Table of volume per atom, density of states near the Fermi level, density and band gap for crystals of space group I4_1/amd that contain nitrogen

The table lists the volume per atom, density of states near the Fermi level, density and band gap of 11 crystals of space group I4_1/amd that contain nitrogen, calculated with PBEsol in VASP.

\begin{tabular}{lrrrr}
\hline
crystal & volume per atom (Å³) & DOS within 0.2 eV of the Fermi level (states/eV per atom) & density (g/cm³) & band gap (eV) \\
\hline
Sn2N & 18.02 & 0.42 & 7.723 & 0.000 \\
ZrHfN2 & 11.57 & 0.30 & 10.686 & 0.000 \\
Ti2N & 12.34 & 0.42 & 4.922 & 0.000 \\
TiNbN2 & 9.93 & 0.45 & 7.056 & 0.000 \\
V2N & 10.44 & 0.88 & 6.142 & 0.000 \\
Mo2N & 11.79 & 0.68 & 9.669 & 0.000 \\
NbMoN2 & 10.19 & 0.59 & 8.834 & 0.000 \\
NbRuN2 & 10.08 & 0.63 & 9.146 & 0.000 \\
Ta2N & 12.98 & 0.39 & 16.026 & 0.000 \\
Ru2N & 11.07 & 1.22 & 10.811 & 0.000 \\
TaNbN2 & 10.49 & 0.42 & 11.941 & 0.000 \\
\hline
\end{tabular}

No clear link between the density and the density of states near the Fermi level appears in these data. A near match in density (10.686 g/cm³ for ZrHfN2, 10.811 g/cm³ for Ru2N) comes with a clear gap in density of states near the Fermi level (0.30 states/eV per atom against 1.22 states/eV per atom). Of the crystals listed, Ta2N has the highest density, at 16.026 g/cm³, and Ti2N the lowest, at 4.922 g/cm³. With PBEsol, calculated band gaps tend to fall short of measured ones.